## Band gap, Young's modulus, lattice parameter a and bulk modulus of crystals of space group Pa-3

The table below lists band gap, Young's modulus, lattice parameter a and bulk modulus for 7 crystals of space group Pa-3, all calculated with LDA in CP2K.

| crystal | band gap (eV) | Young's modulus (GPa) | a (Å) | bulk modulus (GPa) |
|---|---|---|---|---|
| GeS2 | 0.0 | 67.53 | 5.909 | 89.53 |
| HgSe2 | 0.0 | 17.11 | 6.644 | 59.71 |
| NiTe2 | 0.0 | 108.20 | 6.306 | 96.61 |
| AlAs | 0.4 | 113.03 | 6.891 | 73.56 |
| CdSe2 | 0.5 | 59.41 | 6.564 | 63.69 |
| ZnSe2 | 0.6 | 86.28 | 6.201 | 74.96 |
| SnO2 | 1.0 | 297.07 | 5.056 | 214.09 |

A higher bulk modulus goes, on the whole, with a higher Young's modulus. Against the trend, GeS2 combines a higher bulk modulus than AlAs (89.53 GPa versus 73.56 GPa) with a lower Young's modulus (67.53 GPa versus 113.03 GPa).